### Table of density, mean nearest-neighbour distance and formation energy for crystals that contain zirconium

This table collects calculated density, mean nearest-neighbour distance and formation energy for 6 crystals that contain zirconium. The method throughout is SevenNet-0, and the program is SevenNet.

```
crystal     structure  density (g/cm³)  mean nearest-neighbour distance (Å)  formation energy (eV/atom)
Sr2CaZr2O7       I4mm              4.7                                 2.19                      -3.133
ZrTiO4           Cmmm              4.7                                 2.01                      -3.162
Zr2GaTlO6        Amm2              6.1                                 2.06                      -2.324
ZrTe        NiAs type              7.5                                 2.94                      -0.833
Zr3MoN4         P-6m2              7.6                                 2.26                      -1.272
ZrTaMo           Cmmm             10.9                                 2.77                       0.016
```

Broadly, the formation energy follows the density: a higher density mostly goes with a higher formation energy. Compare Zr3MoN4 with ZrTe: the density of Zr3MoN4 is higher (7.6 g/cm³ against 7.5 g/cm³), while its formation energy is lower (-1.272 eV/atom against -0.833 eV/atom). This runs against the tendency.